# Point defects in crystals that contain hafnium: distance to the site's neighbours and density of states near the Fermi level

This memo reports distance to the site's neighbours and density of states near the Fermi level for 13 point defects in crystals that contain hafnium. All values come from r2SCAN calculations in the unnamed code.

| crystal | crystal structure | defect | mean distance to neighbours (Å) | DOS within 0.4 eV of the Fermi level (states/eV per atom) |
|---|---|---|---|---|
| ZrHfN2 | Pm | 16.7% C | 2.28 | 0.281 |
| HfTi2CN2 | Imm2 | Nb-doped, cell of 30 atoms | 2.22 | 0.340 |
| HfTaNb4N6 | Amm2 | O-doped, cell of 24 atoms | 2.26 | 0.234 |
| HfNi2Si2 | I4/mmm | 25% Cu | 2.30 | 0.413 |
| HfAl2 | P6_3/mmc | Ta-doped, cell of 36 atoms | 3.08 | 0.310 |
| Zr2Hf3N5 | R-3m | Mo-doped, cell of 30 atoms | 2.31 | 0.265 |
| HfTi4N4 | I4/m | Bi-doped, cell of 36 atoms | 2.44 | 0.453 |
| HfWO5 | Pm | 5% N | 2.07 | 0.120 |
| Zr2HfTiSi4 | Pm | Sc-doped, cell of 32 atoms | 2.72 | 0.327 |
| HfNb3C2N2 | P-6m2 | B-doped, cell of 32 atoms | 2.27 | 0.348 |
| HfSi2 | Cmcm | 5% Ga | 2.73 | 0.208 |
| ZrHf7CN7 | Cm | Cl-doped, cell of 32 atoms | 2.48 | 0.242 |
| Hf2Ti4C3N3 | C2 | B-doped, cell of 36 atoms | 2.22 | 0.270 |

Bi-doped HfTi4N4 has the highest density of states near the Fermi level in the table, at 0.453 states/eV per atom, and HfWO5 with 5% N the lowest, at 0.120 states/eV per atom. The density of states near the Fermi level gives no useful indication of the distance to the site's neighbours here. The 4 crystals that contain titanium have a mean density of states near the Fermi level of 0.348 states/eV per atom, the others 0.269 states/eV per atom.